The table lists 9 crystals of space group Cmcm with their formation energy, maximum atomic spin moment and volume per atom, calculated with PBE+U in VASP. The mean atomic mass requires no calculation beyond the formula.

```
crystal     formation energy (eV/atom)  mean atomic mass (u)  max. spin moment of an atom (μB)  volume per atom (Å³)
Cs2CrOF4                         −2.75                  51.2                              2.09                 21.70
Ba2CaCr2O7                       −2.64                  44.2                              2.09                 13.48
NaVZnO4                          −2.17                  29.0                              0.00                 12.64
NaVCdO4                          −2.13                  35.8                              0.00                 14.11
NaVHgO4                          −1.85                  48.4                              0.00                 15.36
RbK2Mn2O4                        −1.72                  37.5                              3.70                 19.16
EuGa3Co2                         −0.37                  79.8                              6.74                 17.09
GdCo6Ge6                         −0.32                  72.8                              6.91                 13.70
GdIn4Au                          −0.31                 135.6                              6.97                 25.00
```

As a rule, the maximum atomic spin moment rises with the mean atomic mass in this table. Against the tendency, the maximum atomic spin moment of NaVHgO4 is smaller than that of RbK2Mn2O4 (0.00 μB against 3.70 μB), although NaVHgO4 has the higher mean atomic mass (48.4 u against 37.5 u). Mean maximum atomic spin moment: 1.31 μB for the 6 crystals that contain oxygen, 6.87 μB for all others.

These results do not establish that every crystal listed can be made. Some have been described only on paper.